**Point defects in crystals that contain phosphorus: calculated distance to the site's neighbours and maximum gap near the Fermi level**

Each of the 10 point defects in crystals that contain phosphorus in the table was calculated with PBE in GPAW 26.7.0, and the columns give the resulting distance to the site's neighbours and maximum gap near the Fermi level.

| crystal | crystal structure | defect | mean distance to neighbours (Å) | max. gap near the Fermi level (eV) |
|---|---|---|---|---|
| Al4SbAsP2 | P-42m | Se-doped, cell of 32 atoms | 2.59 | 0.540 |
| P | – | 6.25% Sb, sheet | 2.56 | 0.855 |
| AlP | zinc blende | Se-doped, cell of 32 atoms | 2.56 | 1.423 |
| Al3AsP2 | Cm | Se-doped, cell of 24 atoms | 2.55 | 1.316 |
| SiGeP2 | – | 16.7% Se, sheet | 2.54 | 1.083 |
| Ge2PBr | – | 6.25% Li, sheet | 2.50 | 0.935 |
| Al5AsP4 | R3m | S-doped, cell of 30 atoms | 2.46 | 1.302 |
| Ge2AsP | – | 11.1% Si, sheet | 2.40 | 0.878 |
| AlGa2P3 | P3m1 | 25% Si | 2.31 | 0.338 |
| AsPO4 | – | F-doped, sheet, cell of 24 atoms | 1.57 | 2.182 |

Sorting by distance to the site's neighbours gives no clear order in maximum gap near the Fermi level. With 2.59 Å and 2.56 Å, the distance to the site's neighbours of Se-doped Al4SbAsP2 and Se-doped AlP is almost equal. Their maximum gap near the Fermi level differs clearly, 0.540 eV for Se-doped Al4SbAsP2 and 1.423 eV for Se-doped AlP.